Using VASP 6.6.1, we computed the net spin moment per atom and formation energy of 8 crystals of space group P6_3/mmc at the PBEsol level. The results are listed in the table.

| crystal | net moment per atom (μB) | formation energy (eV/atom) |
|---|---|---|
| Rb3Mo2Cl9 | 0.286 | −1.444 |
| Rb3Cr2Cl9 | 0.429 | −1.576 |
| MnAgO2 | 0.568 | −1.176 |
| CoPd3 | 0.776 | 0.063 |
| MnNiSi | 0.777 | −0.489 |
| MgCo2 | 0.815 | −0.006 |
| MnNiGe | 0.875 | −0.265 |
| MnNiSn | 1.097 | −0.105 |

In general, the formation energy increases with the net spin moment per atom, so that a larger net spin moment per atom mostly goes along with a higher formation energy. This trend is not without exceptions. MnNiGe has a larger net spin moment per atom than CoPd3 (0.875 μB against 0.776 μB), yet its formation energy is lower (−0.265 eV/atom against 0.063 eV/atom). Among the crystals considered, MnNiSn has the largest net spin moment per atom (1.097 μB), whereas Rb3Mo2Cl9 has the smallest net spin moment per atom (0.286 μB).